# Computed band gap, electron affinity and ionisation energy of films that contain nitrogen

This table lists band gap, electron affinity and ionisation energy for 10 films that contain nitrogen. All values were calculated with TPSS in VASP 6.6.1. Geometries were taken from a PBEsol relaxation done beforehand.

| crystal | crystal structure | film | band gap (eV) | electron affinity (eV) | ionisation energy (eV) |
|---|---|---|---|---|---|
| LuN(001) | rock salt | 7.0 Å | 0.3 | 2.8 | 3.2 |
| Sc2AlN3(100) | Cmc2_1 | 16.0 Å | 1.0 | 1.6 | 2.6 |
| YN(110) | rock salt | 6.9 Å | 1.0 | 1.7 | 2.7 |
| Ga2InN3(100) | Cmc2_1 | 5.0 Å | 1.3 | 4.6 | 5.9 |
| ScAlGaN3(110) | I4mm | 8.6 Å | 1.7 | 2.4 | 4.1 |
| TiSiN2O(010) | Cc | 8.7 Å | 1.8 | 3.3 | 5.1 |
| Si3N4(0001) | P6_3/m | 7.3 Å | 2.1 | 3.7 | 5.8 |
| AlBN2(010) | Pmc2_1 | 10.0 Å | 2.2 | 3.0 | 5.2 |
| AlN(10-10) | wurtzite | 5.4 Å | 2.7 | 2.9 | 5.7 |
| BN(11-20) | wurtzite | 12.7 Å | 4.2 | 2.5 | 6.7 |

The ionisation energy ranges from 2.6 eV for Sc2AlN3(100) to 6.7 eV for BN(11-20). Where the band gap is larger, the ionisation energy is usually higher too. Compare AlBN2(010) with Ga2InN3(100). The band gap of AlBN2(010), 2.2 eV, is larger than the 1.3 eV of Ga2InN3(100). The ionisation energy of AlBN2(010), 5.2 eV, is lower than the 5.9 eV of Ga2InN3(100). This goes against the tendency.